Results for crystals of space group Amm2 that contain germanium: density, lattice parameter c and density of states near the Fermi level

Listed below are 6 crystals of space group Amm2 that contain germanium with their density, lattice parameter c and density of states near the Fermi level, as obtained from HSE06 calculations in the unnamed code.

| crystal | density (g/cm³) | c (Å) | DOS within 0.2 eV of the Fermi level (states/eV per atom) |
|---|---|---|---|
| V2Co4Si3Ge | 6.4 | 9.5366 | 0.17 |
| Hf2Co4Si3Ge | 9.4 | 9.5742 | 0.30 |
| Ta2Co4Si3Ge | 10.0 | 9.6914 | 0.32 |
| Ti2TaPd3Ge3 | 9.7 | 6.5721 | 0.33 |
| Ti2Pd3WGe3 | 9.9 | 6.5420 | 0.47 |
| Ti2Pd3MoGe3 | 8.8 | 6.5172 | 0.48 |

For most crystals in the table, a larger lattice parameter c is accompanied by a lower density of states near the Fermi level. An exception to this tendency is Ta2Co4Si3Ge: its lattice parameter c is larger than that of V2Co4Si3Ge (9.6914 Å against 9.5366 Å), yet its density of states near the Fermi level is higher (0.32 states/eV per atom against 0.17 states/eV per atom).